## Results for crystals that contain scandium: elastic constant C33, mean nearest-neighbour distance, Young's modulus and elastic constant C12

The table below lists the elastic constant C33, mean nearest-neighbour distance, Young's modulus and elastic constant C12 of 8 crystals that contain scandium, calculated with PET-MAD-S 1.6 in UPET.

```
crystal     structure  C33 (GPa)  mean nearest-neighbour distance (Å)  Young's modulus (GPa)  C12 (GPa)
ScAl4InN6        P3m1        322                               1.9197                 220.64        116
Sc3Al2InN6       P3m1        219                               2.0019                 161.85        115
Sc2O3            R-3c        260                               2.0637                 224.38        154
CaScGaN2          R3m        224                               2.1797                 193.93         61
ScZn2S3F        P-6m2        191                               2.4109                  37.85        122
ScAuSe2          P3m1         24                               2.5850                  29.86         57
Sc2SnSe4        I-4m2        111                               2.6784                  76.52         38
KScTe2           R-3m         46                               3.0917                  54.04          9
```

Sc2O3 came out with the highest Young's modulus, 224.38 GPa, while ScAuSe2 had the lowest Young's modulus, 29.86 GPa. In most cases, the crystals with the higher elastic constant C33 also showed the higher Young's modulus. Comparing ScAl4InN6 with Sc2O3 gave an exception. ScAl4InN6 had a higher elastic constant C33, 322 GPa against 260 GPa, and still a Young's modulus that was lower, 220.64 GPa against 224.38 GPa.

These calculations said nothing about whether each crystal can be made. Some are known only on paper.